### A table of volume per atom and band gap for crystals that contain sodium

We calculated the volume per atom and band gap of 9 crystals that contain sodium with PBE+D3, using CP2K 2026.2. The results are shown in the table below. We should keep in mind that the mean atomic mass is not a calculated result. It is simply read off from the formula.

\begin{tabular}{lrrrr}
\hline
crystal & structure & volume per atom (Å³) & mean atomic mass (u) & band gap (eV) \\
\hline
K2NaAlF6 & Fm-3m & 14.0 & 24.22 & 6.90 \\
NaAu2 & P6/mmm & 18.6 & 138.98 & 0.00 \\
Na2Li2SeS3 & P3m1 & 19.9 & 29.38 & 0.83 \\
Na2AuAs & Cmcm & 22.4 & 79.47 & 0.28 \\
Na7LiSe4 & P-43m & 25.1 & 40.31 & 2.06 \\
Na2Se & antifluorite & 26.2 & 41.65 & 1.95 \\
NaBiSe2 & Fd-3m & 26.9 & 97.48 & 1.38 \\
NaSb & NiAs type & 28.4 & 72.38 & 0.00 \\
NaLaBiI & P4/mmm & 34.8 & 124.44 & 0.00 \\
\hline
\end{tabular}

In this table, a higher mean atomic mass mostly comes with a smaller band gap. We should read this as a tendency, since not every pair of crystals follows it. One exception is given by Na2Se and Na2Li2SeS3, with values of mean atomic mass of 41.65 u and 29.38 u and values of band gap of 1.95 eV and 0.83 eV. Here the crystal with the higher mean atomic mass, Na2Se, has the larger band gap.

With PBE+D3, calculated band gaps are usually somewhat smaller than measured ones.